Calculations with evGW0@r2SCAN in VASP give the band gaps of the 7 crystals that contain fluorine listed below. The geometries are those obtained by relaxing each crystal with r2SCAN. Mean atomic masses are given by the formula of each crystal and are not results of the calculations.

```
crystal      structure  mean atomic mass (u)  band gap (eV)
Li2ZrF6          P-31m                  24.3           11.8
CaF2          fluorite                  26.0           11.3
Li2SnF6           P321                  27.4           10.7
Li2HfF6          P-31m                  34.0           12.7
Sc2In2N3F3          C2                  41.9            3.1
Sc2In2P3F3          C2                  46.9            1.4
Sc2In2As3F3         C2                  60.1            0.9
```

Li2HfF6 has the largest band gap in the table, 12.7 eV, and Sc2In2As3F3 has the smallest, at 0.9 eV. The band gap and the mean atomic mass tend to move in opposite directions: a larger band gap usually comes with a lower mean atomic mass.

The tendency does not hold for Li2HfF6 and CaF2. The band gap of Li2HfF6 is larger (12.7 eV against 11.3 eV), but its mean atomic mass is higher (34.0 u against 26.0 u). The series Sc2In2N3F3 3.1 eV, Sc2In2P3F3 1.4 eV, Sc2In2As3F3 0.9 eV replaces one element by the next one down its group. The band gap decreases at every step. A mean band gap of 1.8 eV holds for the 3 crystals that contain indium, against 11.6 eV for the rest.